Given below: Debye temperature, elastic constant C44 and electronic permittivity of 9 crystals of three elements. All values were calculated with LDA, using VASP.

| crystal | elastic Debye temperature (K) | C44 (GPa) | electronic relative permittivity |
|---|---|---|---|
| MgBe2P2 (P-3m1) | 686 | 44 | 9.7 |
| NaLi2As (Heusler) | 422 | 37 | 7.8 |
| SiPbO3 (cubic perovskite) | 592 | 219 | 5.9 |
| SrZrO3 (cubic perovskite) | 587 | 75 | 4.6 |
| LuYO3 (P3m1) | 381 | 101 | 4.5 |
| CaZnO2 (P3m1) | 328 | 19 | 4.2 |
| MgZnO2 (P3m1) | 474 | 45 | 3.7 |
| Cs2ICl (R-3m) | 118 | 13 | 2.9 |
| NaBiF4 (R-3m) | 296 | 25 | 2.8 |

The electronic permittivity is highest for MgBe2P2 (9.7) and lowest for NaBiF4 (2.8). In most cases, the crystal with the higher Debye temperature also has the higher electronic permittivity. Counterexample: SrZrO3 and NaLi2As. Debye temperature: 587 K and 422 K. Electronic permittivity: 4.6 and 7.8. So SrZrO3 has the higher Debye temperature and yet the lower electronic permittivity.